I ran TASK calculations in VASP 6.6.1 for 12 crystals that contain barium, and the table collects their band gaps. All structures come from an earlier relaxation with HSE06. The mean atomic mass is not a calculated result. It follows from the formula.

| crystal | structure | mean atomic mass (u) | band gap (eV) |
|---|---|---|---|
| Ba2LaTaO6 | R-3 | 69.05 | 4.987 |
| Ba2LaNbO6 | C2/m | 60.25 | 4.244 |
| BaSr3O4 | Pm-3m | 58.02 | 3.952 |
| Ba2TaBiO6 | C2/m | 76.06 | 3.471 |
| BaTiO3 | Amm2 | 46.64 | 3.205 |
| Ba2HfTiO6 | P4/mmm | 59.70 | 2.740 |
| BaSnO3 | cubic perovskite | 60.81 | 2.409 |
| BaNbNO2 | P4mm | 55.25 | 2.405 |
| BaMg2As2 | P-3m1 | 67.16 | 2.177 |
| Ba2LaRuO6 | P-1 | 61.06 | 1.306 |
| BaCa2PbBiSbS | I4mm | 112.50 | 1.113 |
| BaNaVF6 | P312 | 36.14 | 0.856 |

Mean atomic mass does not follow band gap in any obvious way in these data. For the crystals that contain oxygen, 9 in all, the band gap averages 3.191 eV. For the remaining ones it averages 1.382 eV.